Listed below are 10 crystals of space group Imm2 that contain nitrogen with their Poisson's ratio, estimated Vickers hardness and mean nearest-neighbour distance. These are calculated values, obtained with PET-MAD-S 1.6 in UPET 0.3.1. The mean atomic mass follows from the formula alone and was not calculated.

\begin{tabular}{lrrrr}
\hline
crystal & Poisson's ratio & estimated Vickers hardness (GPa) & mean atomic mass (u) & mean nearest-neighbour distance (Å) \\
\hline
Al2Ga2InN5 & 0.27 & 15.4 & 37.8 & 1.9475 \\
Ge3Sn3N8 & 0.25 & 18.2 & 49.0 & 1.9942 \\
Ga2In3N5 & 0.30 & 10.9 & 55.4 & 2.0156 \\
GaIn2N3 & 0.30 & 10.3 & 56.9 & 2.0214 \\
Ga3AsN2 & 0.27 & 10.7 & 52.0 & 2.0466 \\
AlIn2AsN2 & 0.32 & 6.9 & 59.9 & 2.0802 \\
Ga2InAsN2 & 0.34 & 6.5 & 59.5 & 2.0909 \\
Al5P4N & 0.24 & 8.8 & 27.3 & 2.1879 \\
Ga3AsPN & 0.25 & 8.7 & 54.8 & 2.2119 \\
In3AsPN & 0.31 & 5.1 & 77.4 & 2.4030 \\
\hline
\end{tabular}

At 0.34, the Poisson's ratio of Ga2InAsN2 is the highest in the table. That of Al5P4N, at 0.24, is the lowest. The Poisson's ratio and the mean atomic mass tend to rise together: crystals with a higher Poisson's ratio mostly show a higher mean atomic mass. This does not hold for Al2Ga2InN5 and Ga3AsPN. The Poisson's ratio of Al2Ga2InN5 is higher, at 0.27 against 0.25, but its mean atomic mass is lower, at 37.8 u against 54.8 u. Of the crystals in the table, 6 contain indium. Their mean Poisson's ratio is 0.31, while that of the others is 0.25.